### Density and lattice parameter a of crystals of space group P6_3/mmc that contain carbon

This table holds the density and lattice parameter a that I calculated for 6 crystals of space group P6_3/mmc that contain carbon. The calculations were done with optB86b-vdW in VASP.

| crystal | density (g/cm³) | a (Å) |
|---|---|---|
| SiC | 2.0 | 3.0948 |
| GeC | 3.9 | 3.2291 |
| SnC | 4.8 | 3.5866 |
| TaC | 12.2 | 3.7062 |
| InC | 6.4 | 3.8606 |
| ZrC | 5.6 | 3.8751 |

Crystals with a higher density mostly have a larger lattice parameter a as well. An exception is TaC: its density (12.2 g/cm³) is higher than that of ZrC (5.6 g/cm³), yet its lattice parameter a (3.7062 Å) is smaller than that of ZrC (3.8751 Å). For the series SiC 3.0948 Å, GeC 3.2291 Å, SnC 3.5866 Å, in which one element moves down its group, I find that the lattice parameter a increases steadily.